Computed density of states near the Fermi level, lattice parameter c and mean nearest-neighbour distance, crystals with the hcp structure

This table holds the density of states near the Fermi level, lattice parameter c and mean nearest-neighbour distance of 6 crystals with the hcp structure, calculated with PBE+D3 in VASP 6.6.1.

```
crystal,DOS within 0.2 eV of the Fermi level (states/eV per atom),c (Å),mean nearest-neighbour distance (Å)
Be,0.1,3.53,2.18
Zn,0.2,4.79,2.62
Ag,0.3,4.75,2.87
Cd,0.2,5.61,2.99
Mg,0.4,5.10,3.14
In,0.5,5.34,3.31
```

As a rule in this table, a higher density of states near the Fermi level goes together with a larger mean nearest-neighbour distance. One pair that does not fit is Ag (density of states near the Fermi level 0.3 states/eV per atom, mean nearest-neighbour distance 2.87 Å) and Cd (density of states near the Fermi level 0.2 states/eV per atom, mean nearest-neighbour distance 2.99 Å). The density of states near the Fermi level of Ag is higher, and still its mean nearest-neighbour distance is smaller. In has the largest mean nearest-neighbour distance in the table, 3.31 Å, and Be has the smallest mean nearest-neighbour distance, 2.18 Å.